## Crystals of two elements: band gaps

For 11 crystals of two elements, the band gaps were calculated with mBJ using VASP 6.6.1 and are given below. Before the present calculations, all structures had been relaxed using LDA. No calculation is involved in the mean atomic mass, which is given by the formula of each crystal.

```
crystal          band gap (eV)  mean atomic mass (u)
In2Te3 (Cc)                1.0                   122
InSb (wurtzite)            0.6                   118
Ga2Te3 (Cc)                1.1                   104
InAs (Pa-3)                0.0                    95
AlSb (wurtzite)            1.6                    74
AlAs (Pa-3)                1.0                    51
AlAs (wurtzite)            2.4                    51
AlP (wurtzite)             2.7                    29
Al2O3 (C2/m)               6.7                    20
Al2O3 (R-3)                8.0                    20
Si3N4 (P31c)               6.2                    20
```

A higher mean atomic mass is in general accompanied by a smaller band gap. The tendency is not followed by In2Te3 and InAs. Although the mean atomic mass of In2Te3 is higher (122 u against 95 u), its band gap is larger than that of InAs (1.0 eV against 0.0 eV). Among the crystals listed, Al2O3 (R-3) has the largest band gap, at 8.0 eV, and InAs the smallest, at 0.0 eV.